Let us work through a set of 19 crystals that contain lanthanum. Their transverse speed of sound and Young's modulus were calculated with UPET 0.3.1 at the PET-MAD-S 1.6 level and are listed below. One column is different: the mean atomic mass is simply taken from the formula of each crystal.

| crystal | structure | mean atomic mass (u) | transverse speed of sound (km/s) | Young's modulus (GPa) |
|---|---|---|---|---|
| LaB6 | Pm-3m | 29.11 | 4.419 | 220 |
| LaAl8Cu4 | I4/mmm | 46.84 | 3.351 | 139 |
| Ba2LaTaO6 | Fm-3m | 69.05 | 2.719 | 136 |
| LaAlInN3 | P3m1 | 53.79 | 2.667 | 135 |
| LaRh2 | cubic Laves | 114.91 | 2.068 | 118 |
| LiLaCu2P2 | P-3m1 | 55.81 | 2.828 | 117 |
| LaLuV2O8 | I-4m2 | 45.31 | 2.694 | 106 |
| LaAl3Pt | I4mm | 82.99 | 2.360 | 98 |
| LaGa3Au | I-4m2 | 109.01 | 1.917 | 87 |
| LaYSb2 | P4/mmm | 117.83 | 2.282 | 79 |
| LaPd3Se4 | Pm-3n | 96.76 | 1.990 | 79 |
| CaLaSn | P6_3/mmc | 99.23 | 2.304 | 71 |
| La3AlP | Pm-3m | 94.94 | 2.391 | 67 |
| La2Pd2Bi | P4/mbm | 139.93 | 1.646 | 65 |
| SrLa2P2Cl2 | Cc | 71.18 | 2.196 | 54 |
| LaMg2 | cubic Laves | 62.51 | 2.287 | 48 |
| Ca3La3Pb2 | R-3m | 118.92 | 1.747 | 47 |
| La4MgIn3Ag8 | Pm-3m | 111.71 | 0.995 | 23 |
| SrLa | R-3m | 113.27 | 1.355 | 21 |

The transverse speed of sound ranges from 0.995 km/s for La4MgIn3Ag8 up to 4.419 km/s for LaB6. As a rule, a higher transverse speed of sound tends to come with a lower mean atomic mass in this table, though not in every case.

A departure from this is found for LaYSb2 and LaGa3Au. Although the transverse speed of sound of LaYSb2 is higher (2.282 km/s versus 1.917 km/s), its mean atomic mass is higher (117.83 u versus 109.01 u). A further exception is found with CaLaSn and SrLa2P2Cl2. Of the two, CaLaSn has the higher transverse speed of sound, 2.304 km/s compared with 2.196 km/s for SrLa2P2Cl2, but its mean atomic mass is higher, at 99.23 u against 71.18 u.